**Magnesium-doped crystals that contain arsenic: change in volume per atom and maximum gap near the Fermi level**

Here 6 magnesium-doped crystals that contain arsenic are compared by their change in volume per atom and maximum gap near the Fermi level, each value calculated with r2SCAN as implemented in GPAW 26.7.0.

| crystal | crystal structure | defect | change in volume (%) | max. gap near the Fermi level (eV) |
|---|---|---|---|---|
| AlInAs2 | P3m1 | Mg-doped, cell of 36 atoms | 0.624 | 1.084 |
| GaInAs2 | R3m | Mg-doped, cell of 28 atoms | −0.696 | 0.214 |
| GaAlAs2 | P3m1 | Mg-doped, cell of 36 atoms | 0.831 | 1.188 |
| Al6As5P | Pm | Mg-doped, cell of 24 atoms | 1.431 | 1.666 |
| AlAs | zinc blende | Mg-doped, cell of 32 atoms | 0.964 | 1.816 |
| Al3As2P | Cm | Mg-doped, cell of 36 atoms | 0.926 | 1.815 |

- At the top of the range stands Mg-doped Al6As5P, with a change in volume per atom of 1.431 %. At the bottom stands Mg-doped GaInAs2, with −0.696 %.
- Maximum gap near the Fermi level and change in volume per atom tend to move together here, a larger maximum gap near the Fermi level mostly coming with a larger change in volume per atom.
- Compare Mg-doped AlAs with Mg-doped Al6As5P. With 1.816 eV against 1.666 eV, Mg-doped AlAs has the larger maximum gap near the Fermi level, and still its change in volume per atom is smaller: 0.964 % against 1.431 %.